Change in volume per atom and distance to the site's neighbours of point defects in crystals that contain oxygen

A table of 15 point defects in crystals that contain oxygen is given below, with the change in volume per atom and distance to the site's neighbours of each. These quantities were computed with PET-OMat-S, and UPET was used for the calculations.

```
crystal    crystal structure                                          defect  change in volume (%)  mean distance to neighbours (Å)
ZrHf3O8                I-42m                      Si-doped, cell of 24 atoms                −1.403                            1.691
TiO2                I4_1/amd                       P-doped, cell of 30 atoms                −3.083                            1.741
Li4TiO4                 Cmcm                       V-doped, cell of 36 atoms                −0.156                            1.836
BaTiO3                  Amm2                       V-doped, cell of 30 atoms                −0.817                            1.945
ZnSnBi2O6                 R3                      Ti-doped, cell of 40 atoms                −2.119                            2.054
MgZn2CdO4                 Cm                      Fe-doped, cell of 32 atoms                 0.380                            2.059
MgZnAl4O8                 Cm                      In-doped, cell of 28 atoms                 3.472                            2.196
LuYO3                   P3m1                                        11.1% Zr                −0.600                            2.229
ZrO2                    Ccce  25% Y, +1.5% biaxial strain in the (110) plane                 2.601                            2.266
LaYO3                  P-3m1                                         5.56% N                 0.605                            2.288
Zr2HfTiO8                I-4                                          25% Lu                 2.021                            2.303
Al2CO                   Ima2                      As-doped, cell of 32 atoms                 5.243                            2.343
RbLaO2                  R-3m                       N-doped, cell of 28 atoms                 0.606                            2.520
SrTi2PbO6               I4mm                      Ga-doped, cell of 40 atoms                 1.733                            2.551
Sr2TiNbO6               I4/m                       K-doped, cell of 30 atoms                −0.113                            2.875
```

As a rule, crystals with a larger distance to the site's neighbours are seen to have a larger change in volume per atom as well, although there are exceptions. The trend does not hold everywhere. Compared with In-doped MgZnAl4O8, K-doped Sr2TiNbO6 has a larger distance to the site's neighbours (2.875 Å against 2.196 Å), but its change in volume per atom is smaller (−0.113 % against 3.472 %). Of all crystals in the table, K-doped Sr2TiNbO6 has the largest distance to the site's neighbours, 2.875 Å, while Si-doped ZrHf3O8 has the smallest distance to the site's neighbours, 1.691 Å. The distance to the site's neighbours of In-doped MgZnAl4O8 (2.196 Å) is close to that of LuYO3 with 11.1% Zr (2.229 Å). Their change in volume per atom, however, differs clearly, with 3.472 % for In-doped MgZnAl4O8 against −0.600 % for LuYO3 with 11.1% Zr.